Calculations with PBEsol, run in VASP 6.6.1, provide the formation energy and band gap of the 11 crystals that contain lutetium listed below.

```
crystal     structure  formation energy (eV/atom)  band gap (eV)
LuAuGe         P6_3mc                      -0.807            0.0
Lu2AlAs3        P-6m2                      -0.900            0.0
LuYGa2O6         Imm2                      -2.759            3.7
LuMgNO         P4/mmm                      -2.260            0.7
Lu3TlC          Pm-3m                      -0.553            0.0
La5LuO9            R3                      -3.510            3.9
Rb2LuTlCl6     P4/mmm                      -1.778            0.3
LuScAlInO6         R3                      -2.943            3.5
Lu3AlO6            Pm                      -3.184            2.0
LuAlO3            R32                      -3.337            4.4
LaLuAl2O6         R32                      -3.428            4.9
```

At the upper end of the range of formation energies stands Lu3TlC with -0.553 eV/atom, and at the lower end La5LuO9 with -3.510 eV/atom. A higher formation energy is usually accompanied by a smaller band gap in this table. An exception is LuYGa2O6 compared with Lu3AlO6. Its formation energy is higher: -2.759 eV/atom versus -3.184 eV/atom. Its band gap is larger: 3.7 eV versus 2.0 eV. For the 7 crystals that contain oxygen, the formation energy averages -3.060 eV/atom. The other crystals have a mean value of -1.010 eV/atom.

Whether each of these crystals can actually be made is not settled by such calculations, and some are known only on paper.